# Calculated density of states near the Fermi level and work function for films with (001) faces that contain nitrogen

The table lists density of states near the Fermi level and work function for 9 films with (001) faces that contain nitrogen. All values were calculated with r2SCAN in VASP. These calculations start from structures relaxed with PBE.

```
crystal,crystal structure,film,DOS within 0.2 eV of the Fermi level (states/eV per atom),work function (eV)
ZrHfN2(001),I4_1/amd,9.1 Å,0.4,1.966
Zr2HfN3(001),I4/mmm,13.7 Å,0.3,1.967
LaNiBN(001),P4/nmm,22.4 Å,0.5,2.077
HfN(001),rock salt,15.9 Å,0.3,2.166
Zr2HfCN2(001),Immm,9.8 Å,0.4,2.277
HfTi4N5(001),I4/m,4.3 Å,0.5,2.385
ZrTi4N5(001),Immm,7.6 Å,0.5,2.914
Ti2N(001),rutile,7.6 Å,0.9,3.115
Nb5CN4(001),I4/m,6.6 Å,0.6,3.130
```

The work function and the density of states near the Fermi level tend to rise together. Crystals with a larger work function mostly have a higher density of states near the Fermi level. Not every pair fits. For HfN(001), the work function is 2.166 eV, larger than the 1.966 eV of ZrHfN2(001). Its density of states near the Fermi level of 0.3 states/eV per atom is lower than the 0.4 states/eV per atom of ZrHfN2(001). Compare Ti2N(001) and Nb5CN4(001). Their work functions are 3.115 eV and 3.130 eV, nearly equal. Their densities of states near the Fermi level are 0.9 states/eV per atom and 0.6 states/eV per atom, clearly apart.